Calculated Young's modulus, volume per atom and minimum optical phonon frequency of crystals that contain platinum

Consider the following 8 crystals that contain platinum. Their Young's modulus, volume per atom and minimum optical phonon frequency were calculated using SevenNet 0.13.0 at the SevenNet-l3i5 level, and the results are given in the table.

\begin{tabular}{lrrrr}
\hline
crystal & structure & Young's modulus (GPa) & volume per atom (Å³) & min. optical phonon at Γ (cm⁻¹) \\
\hline
Al8Cu2PtRu & C2 & 58.84 & 15.48 & 62.6 \\
Co2PtSi6 & Immm & 84.63 & 13.73 & 87.5 \\
CoPtSi4 & R-3m & 83.84 & 14.23 & 73.7 \\
MnCoNiPt & Pmmm & 197.85 & 12.68 & 64.5 \\
Pd2Pt2SiGe & Pmmm & 79.91 & 16.37 & 68.9 \\
Cu5AgPt2 & Cmmm & 151.21 & 13.67 & 68.2 \\
Cs4PtIrF12 & P-3m1 & 14.59 & 20.14 & 25.3 \\
Mn2CoPt & P4/mmm & 175.20 & 13.66 & 139.2 \\
\hline
\end{tabular}

Looking down the volume per atom column, the values run from 12.68 Å³ for MnCoNiPt up to 20.14 Å³ for Cs4PtIrF12. The volume per atom and the Young's modulus broadly move in opposite directions: the crystals with a larger volume per atom are, for the most part, those with a lower Young's modulus. Compare Pd2Pt2SiGe with Al8Cu2PtRu: Pd2Pt2SiGe has the larger volume per atom, 16.37 Å³ as against 15.48 Å³, and yet its Young's modulus (79.91 GPa) is higher than that of Al8Cu2PtRu (58.84 GPa).